Results of a calculation of transverse speed of sound, bulk modulus and formation energy for crystals of space group P-3m1 that contain gold

For this numerical experiment the transverse speed of sound, bulk modulus and formation energy of 8 crystals of space group P-3m1 that contain gold were calculated with PBEsol, using Quantum ESPRESSO, and the results are collected in the following table.

| crystal | transverse speed of sound (km/s) | bulk modulus (GPa) | formation energy (eV/atom) |
|---|---|---|---|
| Sc3Au2Rh | 1.95 | 126.1 | −0.8477 |
| Y3Cu2Au | 2.17 | 85.1 | −0.4392 |
| KAu3Se2 | 0.99 | 18.3 | −0.3412 |
| CsAu3Se2 | 0.88 | 13.5 | −0.3895 |
| Sc3Au2Pt | 1.96 | 128.7 | −0.9476 |
| CuAuSn2 | 1.77 | 93.0 | −0.1542 |
| Sc3AuPt2 | 1.92 | 139.3 | −1.0736 |
| Sc3AuRh2 | 2.16 | 138.4 | −0.8949 |

As a rule, though not without exceptions, the crystals with a higher formation energy are those with a lower bulk modulus. An exception to the trend appears when CuAuSn2 is compared with CsAu3Se2. The formation energy of CuAuSn2, −0.1542 eV/atom, is higher than that of CsAu3Se2, −0.3895 eV/atom, and still its bulk modulus is higher, 93.0 GPa against 13.5 GPa.